# Computed mean nearest-neighbour distance and density of selected crystals of space group Cmmm that contain antimony

This table reports calculated mean nearest-neighbour distance and density for 15 crystals of space group Cmmm that contain antimony. The calculations used PET-OMat-S in UPET 0.3.1. Unlike the other quantities, the mean atomic mass is obtained from the formula rather than from the calculations.

| crystal | mean nearest-neighbour distance (Å) | mean atomic mass (u) | density (g/cm³) |
|---|---|---|---|
| Sb | 3.094 | 122 | 6.8 |
| NbSbO4 | 2.061 | 46 | 5.5 |
| BiSbO4 | 2.074 | 66 | 7.4 |
| Al2In2SbAs2P | 2.724 | 73 | 5.5 |
| Ce2GaSb4As | 3.139 | 114 | 7.6 |
| Al4SbAs2P | 2.605 | 51 | 4.4 |
| AlSbSe2O2 | 2.145 | 56 | 5.3 |
| Li3SbTe4 | 3.061 | 82 | 5.2 |
| BaSb2 | 3.242 | 127 | 5.8 |
| Al4Sb3As | 2.922 | 69 | 5.3 |
| ScSbO4 | 2.020 | 38 | 5.2 |
| Sb3O7F | 1.983 | 45 | 6.0 |
| BiSbTe2O2 | 2.470 | 103 | 7.0 |
| BiSbN2Cl2 | 2.363 | 72 | 5.9 |
| Al4Sb3N | 2.617 | 61 | 5.2 |

The data show a tendency for the mean atomic mass to be higher in crystals whose mean nearest-neighbour distance is larger. Al4Sb3As and BiSbTe2O2 run counter to this trend. The mean nearest-neighbour distance is 2.922 Å for Al4Sb3As and 2.470 Å for BiSbTe2O2, whereas the mean atomic mass is 69 u and 103 u, so that the mean atomic mass of Al4Sb3As is lower despite its larger mean nearest-neighbour distance. Although the mean nearest-neighbour distance of Sb (3.094 Å) is close to that of Li3SbTe4 (3.061 Å), the mean atomic mass is 122 u for Sb and 82 u for Li3SbTe4.